The table lists volume per atom and c-axis lattice thermal conductivity at 300 K for 8 crystals that contain gallium. All values were calculated with PET-OMat-S+D3(BJ) in UPET.

```json
[
  {"crystal": "GaAlN2", "structure": "R3m", "volume per atom (Å³)": 10.965, "c-axis lattice thermal conductivity at 300 K (W/(m K))": 120.4},
  {"crystal": "Al5GaAs6", "structure": "P3m1", "volume per atom (Å³)": 22.807, "c-axis lattice thermal conductivity at 300 K (W/(m K))": 34.1},
  {"crystal": "Al5GaP6", "structure": "P3m1", "volume per atom (Å³)": 20.245, "c-axis lattice thermal conductivity at 300 K (W/(m K))": 30.6},
  {"crystal": "GaAlAs2", "structure": "P3m1", "volume per atom (Å³)": 22.844, "c-axis lattice thermal conductivity at 300 K (W/(m K))": 30.2},
  {"crystal": "Ga5InAs6", "structure": "P3m1", "volume per atom (Å³)": 23.870, "c-axis lattice thermal conductivity at 300 K (W/(m K))": 9.4},
  {"crystal": "Ga2BiAs", "structure": "P-4m2", "volume per atom (Å³)": 27.357, "c-axis lattice thermal conductivity at 300 K (W/(m K))": 7.2},
  {"crystal": "ScGaIn2N4", "structure": "R3m", "volume per atom (Å³)": 11.549, "c-axis lattice thermal conductivity at 300 K (W/(m K))": 3.0},
  {"crystal": "NbGaO4", "structure": "I-4m2", "volume per atom (Å³)": 12.562, "c-axis lattice thermal conductivity at 300 K (W/(m K))": 1.9}
]
```

GaAlN2 has the highest c-axis lattice thermal conductivity at 300 K in the table: 120.4 W/(m K). NbGaO4 has the lowest: 1.9 W/(m K). No clear trend links the volume per atom to the c-axis lattice thermal conductivity at 300 K here. Mean c-axis lattice thermal conductivity at 300 K: 53.8 W/(m K) for the 4 crystals that contain aluminium, 5.4 W/(m K) for all others.